## Crystals of space group C2/m that contain platinum: lattice parameter c and minimum optical phonon frequency

For 10 crystals of space group C2/m that contain platinum, the lattice parameter c and minimum optical phonon frequency given below were calculated at the PET-OMAD-S level using UPET.

```
crystal     c (Å)  min. optical phonon at Γ (cm⁻¹)
InPt4Sb     7.699                               41
Pt4SiGe     7.292                               43
ZrPtSn2Se8  7.246                              −77
Zr4ZnPt     6.539                               27
In2PdPt     5.430                               75
Pt2IrTe6    5.185                               49
Pt2RuTe6    5.176                               48
Pt2RhTe6    5.170                               50
Mg2PdPt     5.160                               88
AgAuPt2     4.814                               69
```

A higher minimum optical phonon frequency is, for the most part, accompanied by a smaller lattice parameter c. InPt4Sb and ZrPtSn2Se8 run against this tendency. The minimum optical phonon frequency of InPt4Sb is higher (41 cm⁻¹ against −77 cm⁻¹), yet its lattice parameter c is larger (7.699 Å against 7.246 Å). Among the crystals listed, Mg2PdPt has the highest minimum optical phonon frequency (88 cm⁻¹) and ZrPtSn2Se8 the lowest (−77 cm⁻¹).

Imaginary phonon frequencies appear in the table as negative values. When one occurs, the structure cannot be regarded as stable in this form.